Band gaps of crystals that contain antimony

Collected here are 8 crystals that contain antimony together with their band gaps, as calculated in GPAW 26.7.0 with GLLB-SC. The calculations use crystal structures that had already been relaxed with another method, r2SCAN+D3(BJ). The column with the mean atomic mass comes from the formula of each crystal, not from the calculations.

```
crystal    structure  band gap (eV)  mean atomic mass (u)
Sb2O3          Fd-3m           5.10                    58
SbAsI6            R3           3.04                   120
SbAsS2I2      Pmc2_1           2.47                    86
Sb2S3           Pnma           2.21                    68
BiSb3S6           Cm           2.00                    77
BiSbTeSe2        R3m           0.78                   123
BiSbTe3         P3m1           0.58                   143
BiSbTe2Se       C2/m           0.40                   133
```

The largest band gap belongs to Sb2O3 (5.10 eV) and the smallest to BiSbTe2Se (0.40 eV). On the whole, the band gap is smaller where the mean atomic mass is higher, although the rule is not strict. One exception is SbAsI6, which has a higher mean atomic mass than Sb2S3 (120 u against 68 u) but a larger band gap (3.04 eV against 2.21 eV).